The table lists the transverse speed of sound, bulk modulus and longitudinal speed of sound of 17 crystals that contain indium, calculated with GFN1-xTB in tblite.

```
crystal             transverse speed of sound (km/s)  bulk modulus (GPa)  longitudinal speed of sound (km/s)
In3As2P (Pmm2)                                   1.8                  58                               3.879
In5As3P2 (R3m)                                   1.8                  59                               3.958
In2AsP (Pmm2)                                    1.9                  60                               4.072
In4SbP3 (I-42m)                                  1.9                  63                               4.194
In5As2P3 (I-4m2)                                 2.0                  62                               4.188
In3AsP2 (P-4m2)                                  2.0                  63                               4.238
In5As2P3 (C2)                                    2.0                  61                               4.215
Al2In2AsP3 (Cmm2)                                2.4                  68                               4.992
Ga3InSbP3 (R3m)                                  2.5                  69                               4.840
AlIn5P6 (P-4m2)                                  2.5                  69                               4.960
Ga2In3AsP4 (R3m)                                 2.5                  68                               4.838
Al3Ga2InAs3P3 (P1)                               2.6                  64                               4.990
Al2In3P5 (I-4m2)                                 2.7                  70                               5.334
Al3In4P7 (R3m)                                   2.8                  69                               5.354
GaInP2 (P3m1)                                    2.8                  71                               5.197
AlGa3In2AsP5 (Cm)                                2.8                  70                               5.258
Al2Ga3InP6 (Pm)                                  3.2                  71                               5.871
```

Crystals with a higher transverse speed of sound mostly have a higher bulk modulus as well. Against this tendency, In5As2P3 (C2) has a higher transverse speed of sound than In4SbP3 (2.0 km/s against 1.9 km/s) and yet a lower bulk modulus (61 GPa against 63 GPa). For the 10 crystals that contain arsenic, the mean bulk modulus is 63 GPa. For the rest it is 69 GPa.